# Minimum optical phonon frequency, shear modulus and mean nearest-neighbour distance across crystals of three elements

Each of the 9 crystals of three elements below appears with its minimum optical phonon frequency, shear modulus and mean nearest-neighbour distance. The values come from calculations with SevenNet-0 in SevenNet.

| crystal | structure | min. optical phonon at Γ (cm⁻¹) | shear modulus (GPa) | mean nearest-neighbour distance (Å) |
|---|---|---|---|---|
| Nb3VO8 | P2/m | 56.43 | 49.7 | 1.992 |
| Ti4C3N | Pm-3m | 208.98 | 157.4 | 2.155 |
| Sc6InN7 | C2/m | 129.36 | 99.7 | 2.243 |
| BaSnO3 | cubic perovskite | 115.51 | 81.4 | 2.267 |
| AlInS3 | R3c | 73.09 | 30.4 | 2.445 |
| HfNbCl6 | Fm-3m | -86.27 | 15.8 | 2.445 |
| TaCo6Ge6 | P6/mmm | -62.55 | 41.7 | 2.455 |
| TiWSi4 | Amm2 | 112.68 | 48.3 | 2.554 |
| CoRuSn8 | I-4c2 | 21.16 | 13.3 | 2.732 |

- Of all entries, Ti4C3N shows the highest minimum optical phonon frequency (208.98 cm⁻¹), while HfNbCl6 shows the lowest (-86.27 cm⁻¹).
- A higher shear modulus usually goes with a higher minimum optical phonon frequency, although the trend is not strict.
- Compare Nb3VO8 with AlInS3: the shear modulus of Nb3VO8, 49.7 GPa, exceeds that of AlInS3, 30.4 GPa, yet the minimum optical phonon frequency of Nb3VO8, 56.43 cm⁻¹, is lower than the 73.09 cm⁻¹ of AlInS3.

Negative values in this table denote imaginary phonon frequencies. Where one appears, the structure is not stable in this form.